Band gaps for a set of crystals of four elements

Here we look at 9 crystals of four elements. Their band gaps were calculated in VASP 6.6.1 with optB88-vdW, and the table below shows the results. Before these calculations, all structures were relaxed with a different method, r2SCAN. Keep in mind that the mean atomic mass needs no calculation at all: the formula alone determines it.

| crystal | mean atomic mass (u) | band gap (eV) |
|---|---|---|
| HfNbCr2Mo4 (P4/mmm) | 94.90 | 0.000 |
| Hf2VWO8 (Cmmm) | 59.98 | 0.000 |
| Al2In2AsP3 (R3m) | 56.43 | 0.780 |
| Nb6SiC2N3 (Amm2) | 54.30 | 0.000 |
| TiNbMo2Si8 (Pm) | 46.45 | 0.000 |
| K2WOF4 (Cmcm) | 44.25 | 0.550 |
| K2TeOF4 (Cmcm) | 37.22 | 4.887 |
| Si3Ge2SnN8 (Pm) | 32.88 | 2.621 |
| Li2SbAsO6 (R3) | 30.66 | 3.378 |

If you plot the band gap against the mean atomic mass, most points follow a falling trend, so a higher mean atomic mass usually means a smaller band gap. Not every pair follows the trend. Compare Al2In2AsP3 and TiNbMo2Si8: the mean atomic mass is 56.43 u for Al2In2AsP3 and 46.45 u for TiNbMo2Si8, while the band gap is 0.780 eV and 0.000 eV, so here the band gap is larger for the crystal whose mean atomic mass is higher. Averaged over the 3 crystals that contain niobium, the band gap comes to 0.000 eV, compared with 2.036 eV for the rest of the table.